### Change in volume per atom and distance to the site's neighbours in beryllium-doped crystals that contain arsenic

This table covers 13 beryllium-doped crystals that contain arsenic. It shows change in volume per atom and distance to the site's neighbours. Each value is a GFN1-xTB result from tblite 0.8.0.

| crystal | crystal structure | defect | change in volume (%) | mean distance to neighbours (Å) |
|---|---|---|---|---|
| GaAs | zinc blende | Be-doped, cell of 54 atoms | −2.1 | 2.356 |
| Ga6SbAs5 | P31m | Be-doped, cell of 36 atoms | −3.0 | 2.355 |
| Ga3AlAs4 | Amm2 | Be-doped, cell of 32 atoms | −1.8 | 2.345 |
| AlGa2As2P | Pm | Be-doped, cell of 24 atoms | −2.6 | 2.333 |
| GaAlAs2 | R3m | Be-doped, cell of 28 atoms | −2.1 | 2.328 |
| Al3Ga4As7 | Cm | Be-doped, cell of 28 atoms | −2.1 | 2.326 |
| Ga3As2P | P3m1 | Be-doped, cell of 24 atoms | −3.7 | 2.320 |
| Al2GaAs3 | Imm2 | Be-doped, cell of 30 atoms | −2.0 | 2.317 |
| Al3As2P | I-4m2 | Be-doped, cell of 30 atoms | −1.9 | 2.312 |
| AlAs | zinc blende | Be-doped, cell of 32 atoms | −1.8 | 2.307 |
| GaAl3As4 | P-43m | Be-doped, cell of 32 atoms | −2.5 | 2.303 |
| In4As3P | P-4m2 | Be-doped, cell of 32 atoms | −3.7 | 2.256 |
| B3AsP2 | Pmm2 | Be-doped, cell of 24 atoms | 1.4 | 2.072 |

No clear link between distance to the site's neighbours and change in volume per atom appears here.